Calculated volume per atom and net spin moment per atom of crystals of three elements

This brief covers 11 crystals of three elements. Their volume per atom and net spin moment per atom, as listed in the table, were calculated with PBE+U in VASP. The mean atomic mass column follows from the formulas and is not an outcome of the calculations.

```
crystal              mean atomic mass (u)  volume per atom (Å³)  net moment per atom (μB)
MgMn3O7 (R-3)                       27.37                  11.4                     0.818
Fe3SO6 (R3)                         29.56                  12.5                     0.400
NaNi2O3 (C2/m)                      31.40                   9.9                     0.500
Co4OF6 (Ccce)                       33.25                  11.1                     0.000
Mn6FeO8 (C2/m)                      34.23                  14.6                     1.345
Y2V2O7 (Fd-3m)                      35.61                  11.7                     0.182
V2Sb3O8 (C2/c)                      45.78                  14.1                     0.231
GdMg16Ga12 (I-43m)                  47.68                  20.1                     0.248
Gd3Co11Si4 (P6/mmm)                 68.46                  13.9                     0.756
Eu2Pd5Ge4 (Cmce)                   102.41                  20.3                     1.299
Gd4NiAs (P4/mcc)                   127.10                  25.9                     5.165
```

Crystals with a higher mean atomic mass tend to have a larger volume per atom as well. NaNi2O3 and MgMn3O7 run against this tendency. The mean atomic mass of NaNi2O3 is higher (31.40 u against 27.37 u), yet its volume per atom is smaller (9.9 Å³ against 11.4 Å³).

For the 7 crystals that contain oxygen, the volume per atom averages 12.2 Å³. The remaining crystals average 20.1 Å³. Of all entries, the volume per atom is largest for Gd4NiAs, at 25.9 Å³, and smallest for NaNi2O3, at 9.9 Å³.